### A table of formation energy, effective hole mass and band gap for crystals of space group P2_1/c

For 6 crystals of space group P2_1/c, the formation energy, effective hole mass and band gap were calculated with rev-vdW-DF2 in VASP, and the results are collected below.

\begin{tabular}{lrrr}
\hline
crystal & formation energy (eV/atom) & hole mass (mₑ) & band gap (eV) \\
\hline
Sn3O4 & -1.6147 & 2.8 & 2.0 \\
AuCl3 & -0.3864 & 1.8 & 1.0 \\
Ge2SeS & -0.3176 & 0.6 & 0.9 \\
Sn5O6 & -1.5458 & 0.8 & 1.8 \\
Ge5O6 & -1.4778 & 1.0 & 2.1 \\
Ge3Cl8 & -0.8742 & 1.5 & 1.5 \\
\hline
\end{tabular}

On the whole, the band gap is smaller where the formation energy is higher, although the rule is not strict. Ge5O6 and Sn3O4 provide a counterexample. The formation energy of Ge5O6 is higher (−1.4778 eV/atom against −1.6147 eV/atom), but the band gap of Ge5O6 is larger (2.1 eV against 2.0 eV). If we separate the 3 crystals that contain oxygen from the rest, their mean band gap is 2.0 eV, compared with 1.1 eV for the rest.